# Summary: density, lattice parameter a and band gap of crystals of space group Pm-3m

The table lists the density, lattice parameter a and band gap of 9 crystals of space group Pm-3m, which I calculated with HSE06 in VASP 6.6.1. Only the mean atomic mass is not a calculated quantity here, since it follows from the formula.

| crystal | mean atomic mass (u) | density (g/cm³) | a (Å) | band gap (eV) |
|---|---|---|---|---|
| CaSn3Se4 | 89.01 | 5.479 | 6.00 | 0.000 |
| Cs3TeF | 109.07 | 4.472 | 5.87 | 2.954 |
| Mg3SbN | 41.74 | 4.247 | 4.34 | 1.393 |
| Mg4Se3O | 43.77 | 4.043 | 5.24 | 2.491 |
| Ca3CdF8 | 32.05 | 3.908 | 5.47 | 7.200 |
| Rb3TeF | 80.60 | 3.903 | 5.56 | 2.973 |
| Mg4SeO3 | 28.02 | 3.732 | 4.64 | 4.674 |
| Na3TeF | 43.11 | 3.468 | 4.69 | 3.110 |
| K3TeF | 52.78 | 2.960 | 5.29 | 3.286 |

At the top of the range in lattice parameter a is CaSn3Se4 with 6.00 Å, at the bottom Mg3SbN with 4.34 Å. In general, where the lattice parameter a is larger, the mean atomic mass tends to be higher too. This does not hold for Ca3CdF8 and Mg4Se3O. With 5.47 Å against 5.24 Å, Ca3CdF8 has the larger lattice parameter a, yet its mean atomic mass is lower: 32.05 u against 43.77 u. Averaged over the 3 crystals that contain magnesium, the lattice parameter a is 4.74 Å, against 5.48 Å for the rest.